Elastic constant C11, elastic constant C33 and minimum optical phonon frequency of crystals that contain cadmium

Take 15 crystals that contain cadmium. Their elastic constant C11, elastic constant C33 and minimum optical phonon frequency were worked out with MACE-MPA-0 in MACE, and that is what the table shows.

```
crystal      structure  C11 (GPa)  C33 (GPa)  min. optical phonon at Γ (cm⁻¹)
Cd5TeSe2S2       I-4m2      65.35         52                            31.16
Mg10CdPb         P-62m      55.20         63                            46.28
CdSnPb2Se4         R3m      66.33         67                            37.76
MnCdTe2          P-3m1      64.35         70                            59.09
EuZnCdP2          P3m1     111.50         86                            78.19
In2CdGeP4        I-42m      89.23         87                            62.18
CaAlCdSi2         P3m1      85.56         89                            88.22
ZnCdSi2O6           R3     337.16         91                            82.80
CdCu3SiSnO8        R3m     177.85        130                            68.31
Zn2Cd2SO3       P4/mmm     188.97        131                          −154.60
CdCu5O6           P3m1     140.40        152                            26.28
CdCu2O3           P3m1     140.84        173                            16.70
CdCoNiGe          P4mm     190.94        177                            83.55
Ga2CdO4            R3m     203.72        191                            76.05
CdAu2Pt2Ge       P-6m2     160.00        193                           −67.99
```

If you run down the column, CaAlCdSi2 has the highest minimum optical phonon frequency at 88.22 cm⁻¹, and Zn2Cd2SO3 has the lowest at −154.60 cm⁻¹. Sorting by minimum optical phonon frequency leaves the elastic constants C11 scattered, so for this set there is no clear link between them. For ZnCdSi2O6 and CdCoNiGe the minimum optical phonon frequency barely differs (82.80 cm⁻¹, 83.55 cm⁻¹), whereas the elastic constant C11 clearly does (337.16 GPa, 190.94 GPa).

The way these tables are set up, imaginary phonon frequencies appear as negative values, so a single negative entry is enough to say the structure isn't stable in this form.